**Computed lattice parameter a, density and transverse speed of sound of crystals with the rock-salt structure**

I computed lattice parameter a, density and transverse speed of sound for 8 crystals with the rock-salt structure with PET-OMat-S, using UPET. The results are in the table. The mean atomic mass is not a calculated result. It follows from the formula.

\begin{tabular}{lrrrr}
\hline
crystal & mean atomic mass (u) & a (Å) & density (g/cm³) & transverse speed of sound (km/s) \\
\hline
MgO & 20 & 4.2566 & 3.471 & 5.80 \\
CuO & 40 & 4.2443 & 6.910 & 1.21 \\
LaO & 77 & 5.1614 & 7.483 & 2.57 \\
BaO & 77 & 5.6108 & 5.766 & 2.54 \\
InS & 73 & 5.6909 & 5.293 & 1.84 \\
BeSe & 44 & 4.9218 & 4.902 & 3.15 \\
SrO & 52 & 5.2034 & 4.885 & 3.36 \\
CaO & 28 & 4.8399 & 3.285 & 4.69 \\
\hline
\end{tabular}

The density and the transverse speed of sound tend to move in opposite directions here. One exception: LaO has a higher density than InS, 7.483 g/cm³ against 5.293 g/cm³, but its transverse speed of sound is higher, 2.57 km/s against 1.84 km/s. MgO 5.80 km/s, CaO 4.69 km/s, SrO 3.36 km/s, BaO 2.54 km/s: one element moves down the periodic table, and the transverse speed of sound goes down at each step. The transverse speed of sound ranges from 1.21 km/s for CuO to 5.80 km/s for MgO.